# Crystals that contain bismuth: shear modulus and bulk modulus

We calculate the shear modulus and bulk modulus of 14 crystals that contain bismuth with LDA, using CP2K, and collect the results in the table below.

| crystal | structure | shear modulus (GPa) | bulk modulus (GPa) |
|---|---|---|---|
| Ga2InBiO6 | P-3m1 | 65 | 181 |
| Bi2SeO2 | I4/mmm | 35 | 92 |
| Al3GaBiAs3 | R3m | 35 | 64 |
| YBi | rock salt | 37 | 63 |
| GeBi2Te2Se2 | R-3m | 21 | 54 |
| GaInBiAs | Pmm2 | 24 | 52 |
| Bi2SbS3 | P3m1 | 26 | 49 |
| BiSb3Se6 | R3m | 30 | 48 |
| BiSe | P-3m1 | 26 | 48 |
| Bi2SbSe3 | P3m1 | 27 | 48 |
| Bi3SbSe6 | R3m | 29 | 47 |
| BiSbTeSe2 | P2/m | 28 | 45 |
| InBiSb2Te6 | R3m | 16 | 41 |
| GeBi2I2 | R-3m | 16 | 30 |

Most crystals that have a higher bulk modulus also show a higher shear modulus. Compare GeBi2Te2Se2 with Bi3SbSe6: GeBi2Te2Se2 has the higher bulk modulus, 54 GPa against 47 GPa, while its shear modulus of 21 GPa is lower than the 29 GPa of Bi3SbSe6. A further case is GaInBiAs, which has a higher bulk modulus than BiSbTeSe2 (52 GPa and 45 GPa) but a shear modulus that is lower than the one for BiSbTeSe2 (24 GPa versus 28 GPa). On average, the bulk modulus comes to 99 GPa for the 3 crystals that contain gallium and to 51 GPa for the rest. The table places Ga2InBiO6 at one end of the bulk modulus range, with 181 GPa, and GeBi2I2 at the other, with 30 GPa.